The table covers 8 crystals of the NiAs type. Each row gives the Poisson's ratio, lattice parameter a, elastic constant C11 and elastic constant C13 as calculated with PET-OMAD-S in UPET.

| crystal | Poisson's ratio | a (Å) | C11 (GPa) | C13 (GPa) |
|---|---|---|---|---|
| NiSb | 0.2981 | 3.916 | 174.6 | 87.91 |
| RhSn | 0.3908 | 3.896 | 153.8 | 109.73 |
| AlAs | 0.3489 | 3.746 | 126.4 | 55.55 |
| TiAs | 0.2970 | 3.552 | 168.8 | 125.95 |
| SrO | 0.2641 | 3.521 | 158.0 | 24.36 |
| NbAs | 0.2561 | 3.399 | 198.2 | 135.65 |
| HfN | 0.2449 | 3.121 | 466.1 | 124.10 |
| VN | 0.2099 | 2.716 | 547.6 | 192.38 |

There is a tendency for the Poisson's ratio to be higher where the lattice parameter a is larger. NiSb has a larger lattice parameter a than RhSn (3.916 Å vs. 3.896 Å), yet the Poisson's ratio of NiSb is lower: 0.2981 vs. 0.3908. The Poisson's ratio ranges from 0.2099 for VN up to 0.3908 for RhSn. A close match in lattice parameter a does not mean a close Poisson's ratio. NiSb and RhSn have 3.916 Å and 3.896 Å, but 0.2981 and 0.3908.